Crystals that contain gallium: calculated density and band gap

The table lists the density and band gap of 6 crystals that contain gallium, calculated with PBE+D3(BJ) in GPAW.

| crystal | structure | density (g/cm³) | band gap (eV) |
|---|---|---|---|
| GaSbTeSe2 | Cm | 6.3 | 0.000 |
| NaGaSe2 | P-6m2 | 3.9 | 0.000 |
| AlGaInP3 | P3m1 | 3.8 | 1.165 |
| Al2Ga3P5 | Cm | 3.4 | 1.637 |
| Al2GaSb3 | P3m1 | 4.7 | 0.609 |
| GaInAs2 | P-4m2 | 5.4 | 0.000 |

Of the crystals listed, GaSbTeSe2 has the highest density, at 6.3 g/cm³, and Al2Ga3P5 the lowest, at 3.4 g/cm³. On the whole, the density is lower where the band gap is larger, although the tendency is not strict. An exception is seen for Al2GaSb3 and NaGaSe2: Al2GaSb3 has the larger band gap of the two (0.609 eV against 0.000 eV), yet its density is higher (4.7 g/cm³ against 3.9 g/cm³). The 3 crystals that contain aluminium have a mean density of 4.0 g/cm³, the others one of 5.2 g/cm³.

With PBE+D3(BJ), band gaps are usually found to be smaller than measured values.